**Overview of maximum shift of a host atom, defect formation energy and outward shift of the neighbours for point defects in crystals that contain nitrogen**

Here we collect 11 point defects in crystals that contain nitrogen and their maximum shift of a host atom, defect formation energy and outward shift of the neighbours. Every value was calculated with PET-OMat-S, using UPET 0.3.1.

| crystal | crystal structure | defect | max. shift of a host atom (Å) | defect formation energy (eV) | mean outward shift of neighbours (Å) |
|---|---|---|---|---|---|
| YScInN3 | Imm2 | Sc-on-In antisite, cell of 30 atoms | 0.112 | -4.4 | -0.07 |
| Mg4Si3SnN8 | C2 | Sn-on-Mg antisite (site 1 of 3), cell of 32 atoms | 0.296 | 3.9 | 0.21 |
| Zr3TiN4 | Pm-3m | Ti-on-Zr antisite, cell of 32 atoms | 0.078 | 0.3 | -0.04 |
| NbW2CN2 | C2 | W-on-Nb antisite, cell of 24 atoms | 0.033 | 1.5 | -0.03 |
| Al2GaInN4 | I-4 | In-on-Ga antisite, cell of 40 atoms | 0.158 | 1.2 | 0.16 |
| HfTi3C2N2 | P4/mmm | Ti vacancy (next to 2 C and 4 N), cell of 31 atoms | 0.104 | 4.6 | 0.10 |
| BN | I-4m2 | B vacancy, −2% biaxial strain in the (001) plane, cell of 31 atoms | 0.126 | 5.8 | 0.12 |
| Al3PN2 | Imm2 | N vacancy, cell of 29 atoms | 0.118 | 4.3 | 0.03 |
| Si3Ge3N8 | C2 | N vacancy (site 3 of 4), cell of 27 atoms | 0.182 | 3.6 | -0.01 |
| Si3N4 | I-43d | Si-on-N antisite, cell of 28 atoms | 0.310 | 9.1 | 0.29 |
| Zr2VN3 | P-3m1 | V vacancy, cell of 23 atoms | 0.090 | 1.4 | 0.09 |

- On the whole, the maximum shift of a host atom and the outward shift of the neighbours go up together: a larger maximum shift of a host atom tends to come with a larger outward shift of the neighbours.
- The N vacancy in Si3Ge3N8 and the Ti vacancy in HfTi3C2N2 do not follow this. The maximum shift of a host atom of the N vacancy in Si3Ge3N8 is larger (0.182 Å versus 0.104 Å), but its outward shift of the neighbours of -0.01 Å is smaller than the 0.10 Å of the Ti vacancy in HfTi3C2N2.
- The Sc-on-In antisite in YScInN3 and the W-on-Nb antisite in NbW2CN2 also go against the trend: the maximum shift of a host atom of the Sc-on-In antisite in YScInN3 is larger (0.112 Å against 0.033 Å), yet its outward shift of the neighbours is smaller (-0.07 Å against -0.03 Å).
- The largest maximum shift of a host atom in the table belongs to the Si-on-N antisite in Si3N4 (0.310 Å), the smallest maximum shift of a host atom to the W-on-Nb antisite in NbW2CN2 (0.033 Å).
- Averaged over the 3 crystals that contain silicon, the maximum shift of a host atom is 0.263 Å. For the rest it is 0.102 Å.

The defect energies refer to neutral defects, with atoms taken from or given to the pure elements.